Calculated minimum direct gap and electron affinity of films with (11-20) faces

GPAW calculations with PBEsol+D3 supplied the minimum direct gap and electron affinity of the 17 films with (11-20) faces tabulated below. All structures were first relaxed with PBEsol.

| crystal | crystal structure | film | minimum direct gap (eV) | electron affinity (eV) |
|---|---|---|---|---|
| Bi2TeSe(11-20) | R-3m | 4.7 Å | 0.2 | 4.038 |
| SnGeSiC(11-20) | P3m1 | 7.4 Å | 0.3 | 4.338 |
| Ga3SbAsP(11-20) | P3m1 | 6.1 Å | 0.3 | 4.766 |
| AlGaAsN(11-20) | P3m1 | 5.3 Å | 0.8 | 4.610 |
| In2BAs3(11-20) | P3m1 | 8.0 Å | 0.9 | 4.076 |
| Cd2PI(11-20) | P3m1 | 10.9 Å | 1.0 | 4.037 |
| Cd2HgTe2Se(11-20) | P3m1 | 9.0 Å | 1.1 | 4.202 |
| AlGaPN(11-20) | P3m1 | 7.0 Å | 1.1 | 4.272 |
| Al2InAsP2(11-20) | P3m1 | 10.0 Å | 1.1 | 4.521 |
| Zn2Cd2TeS3(11-20) | P3m1 | 10.1 Å | 1.2 | 3.999 |
| Ga3AsP2(11-20) | P3m1 | 7.8 Å | 1.5 | 4.185 |
| Al2PN(11-20) | P3m1 | 6.9 Å | 1.5 | 3.825 |
| In2SbAs(11-20) | R3m | 4.5 Å | 1.6 | 3.525 |
| MgZnNF(11-20) | P-6m2 | 7.0 Å | 1.6 | 3.162 |
| AlGaInAs3(11-20) | P3m1 | 4.1 Å | 1.7 | 3.715 |
| Ga2InP3(11-20) | P3m1 | 3.9 Å | 2.0 | 3.769 |
| BeO(11-20) | wurtzite | 6.7 Å | 6.5 | 0.514 |

Between Bi2TeSe(11-20), at 0.2 eV, and BeO(11-20), at 6.5 eV, lie all other minimum direct gaps of the table. Crystals with a larger electron affinity tend to have a smaller minimum direct gap. Al2InAsP2(11-20) runs against this tendency: its electron affinity of 4.521 eV is larger than that of Bi2TeSe(11-20) (4.038 eV), yet its minimum direct gap, 1.1 eV, is larger than the 0.2 eV of Bi2TeSe(11-20).